## Table: mean nearest-neighbour distance and density for crystals of two elements

For 10 crystals of two elements we calculated the mean nearest-neighbour distance and density with HSE06 in the unnamed plane-wave code, and the results are in the table below. Unlike the other columns, the mean atomic mass needs no calculation beyond the formula.

\begin{tabular}{lrrr}
\hline
crystal & mean atomic mass (u) & mean nearest-neighbour distance (Å) & density (g/cm³) \\
\hline
VN (WC type) & 32.5 & 2.0361 & 6.5 \\
MoO3 (P4/ncc) & 36.0 & 1.7761 & 4.3 \\
MoN (WC type) & 55.0 & 2.1623 & 9.3 \\
Rh2B (Pnnm) & 72.2 & 2.0936 & 10.2 \\
WP2 (Cmc2\_1) & 81.9 & 2.2580 & 9.4 \\
SiTe2 (CdI2 type) & 94.4 & 2.6965 & 5.3 \\
ZnTe (NiAs type) & 96.5 & 2.8774 & 6.7 \\
TiPd7 (I4/mmm) & 99.1 & 2.7149 & 11.1 \\
WMo3 (Fm-3m) & 117.9 & 2.7215 & 12.6 \\
VIr3 (Cu3Au type) & 156.9 & 2.6801 & 19.1 \\
\hline
\end{tabular}

ZnTe comes out with the largest mean nearest-neighbour distance, at 2.8774 Å, while MoO3 has the smallest mean nearest-neighbour distance, at 1.7761 Å. There is a rough trend that the mean nearest-neighbour distance is larger where the mean atomic mass is higher. VIr3 and ZnTe go the other way. Although the mean atomic mass of VIr3 (156.9 u) is higher than that of ZnTe (96.5 u), the mean nearest-neighbour distance of VIr3 (2.6801 Å) is smaller than that of ZnTe (2.8774 Å).